Density and volume per atom in a set of crystals that contain tungsten

The following table covers 9 crystals that contain tungsten. Their density and volume per atom are not measured values but results of PBEsol+D4 calculations that I carried out with VASP. I obtained the mean atomic mass from the formula, not from the calculations.

```json
[
  {"crystal": "VWC2 (R-3m)", "mean atomic mass (u)": 65, "density (g/cm³)": 11.4, "volume per atom (Å³)": 9.4},
  {"crystal": "WC (WC type)", "mean atomic mass (u)": 98, "density (g/cm³)": 15.9, "volume per atom (Å³)": 10.2},
  {"crystal": "WC (Cmmm)", "mean atomic mass (u)": 98, "density (g/cm³)": 14.5, "volume per atom (Å³)": 11.2},
  {"crystal": "WS (CsCl type)", "mean atomic mass (u)": 108, "density (g/cm³)": 13.7, "volume per atom (Å³)": 13.0},
  {"crystal": "WSi2 (P6_222)", "mean atomic mass (u)": 80, "density (g/cm³)": 10.1, "volume per atom (Å³)": 13.1},
  {"crystal": "WSi2 (I4/mmm)", "mean atomic mass (u)": 80, "density (g/cm³)": 10.1, "volume per atom (Å³)": 13.2},
  {"crystal": "WGe (rock salt)", "mean atomic mass (u)": 128, "density (g/cm³)": 13.0, "volume per atom (Å³)": 16.4},
  {"crystal": "WS2 (R3m)", "mean atomic mass (u)": 83, "density (g/cm³)": 8.1, "volume per atom (Å³)": 16.9},
  {"crystal": "WS2 (P6_3/mmc)", "mean atomic mass (u)": 83, "density (g/cm³)": 8.1, "volume per atom (Å³)": 17.0}
]
```

Crystals with a larger volume per atom mostly have a lower density. Compared with VWC2, WC (Cmmm) has a larger volume per atom, 11.2 Å³ against 9.4 Å³. Its density, however, is higher: 14.5 g/cm³ for WC (Cmmm) and 11.4 g/cm³ for VWC2.

WC (Cmmm) has a larger volume per atom than VWC2 but is still denser, since its atoms are heavier on average (98 u against 65 u). Another case I found runs against the trend as well. For WGe the volume per atom is 16.4 Å³ and for WSi2 (P6_222) it is 13.1 Å³, so WGe has the larger volume per atom. Even so, the density of WGe, 13.0 g/cm³, is higher than that of WSi2 (P6_222), 10.1 g/cm³. WGe is the denser of the two even though its volume per atom is larger. The reason is that its atoms are heavier on average, with a mean atomic mass of 128 u against 80 u for WSi2 (P6_222).